Calculations were carried out with VASP at the r2SCAN level for 10 point defects in crystals that contain zinc. The change in volume per atom, distance to the site's neighbours and maximum gap near the Fermi level obtained are listed below.

<table>
<tr><th>crystal</th><th>crystal structure</th><th>defect</th><th>change in volume (%)</th><th>mean distance to neighbours (Å)</th><th>max. gap near the Fermi level (eV)</th></tr>
<tr><td>ZnAlAsSe</td><td>R3m</td><td>Br-doped, cell of 28 atoms</td><td>0.989</td><td>2.740</td><td>1.9</td></tr>
<tr><td>Mg2ZnO3</td><td>P-6m2</td><td>Ga-doped, cell of 36 atoms</td><td>0.867</td><td>1.975</td><td>2.3</td></tr>
<tr><td>Zn3CdTe2Se2</td><td>Cmm2</td><td>Sb-doped, cell of 32 atoms</td><td>0.726</td><td>2.909</td><td>1.3</td></tr>
<tr><td>MgZnSi2As4</td><td>I-4</td><td>12.5% Ga</td><td>0.675</td><td>2.441</td><td>1.6</td></tr>
<tr><td>Y4MgZnS8</td><td>F-43m</td><td>6.25% P</td><td>0.508</td><td>2.359</td><td>0.4</td></tr>
<tr><td>MgZnCdO3</td><td>P2_1/m</td><td>Au-doped, cell of 24 atoms</td><td>0.321</td><td>2.373</td><td>0.5</td></tr>
<tr><td>ZnO</td><td>zinc blende</td><td>3.7% N</td><td>-0.057</td><td>1.935</td><td>0.8</td></tr>
<tr><td>Zn4Cd4Te5Se3</td><td>Pm</td><td>25% Ga</td><td>-0.406</td><td>2.766</td><td>0.3</td></tr>
<tr><td>Li4Zn4As3P</td><td>P-43m</td><td>Cu-doped, cell of 24 atoms</td><td>-1.347</td><td>2.496</td><td>1.2</td></tr>
<tr><td>ZnTe</td><td>P6_422</td><td>16.7% As</td><td>-4.050</td><td>2.481</td><td>0.8</td></tr>
</table>

Crystals with a larger maximum gap near the Fermi level tend to have a larger change in volume per atom as well. A departure from this tendency is seen for Cu-doped Li4Zn4As3P and Y4MgZnS8 with 6.25% P. Although the maximum gap near the Fermi level of Cu-doped Li4Zn4As3P (1.2 eV) is larger than that of Y4MgZnS8 with 6.25% P (0.4 eV), its change in volume per atom is smaller, at -1.347 % against 0.508 %.

For ZnTe with 16.7% As relative to Zn4Cd4Te5Se3 with 25% Ga, too, the tendency is not observed. With 0.8 eV against 0.3 eV, the maximum gap near the Fermi level of ZnTe with 16.7% As is larger, whereas its change in volume per atom of -4.050 % is smaller than the value of -0.406 % found for Zn4Cd4Te5Se3 with 25% Ga. The extremes of the change in volume per atom are given by Br-doped ZnAlAsSe with 0.989 % at the upper end and by ZnTe with 16.7% As with -4.050 % at the lower end.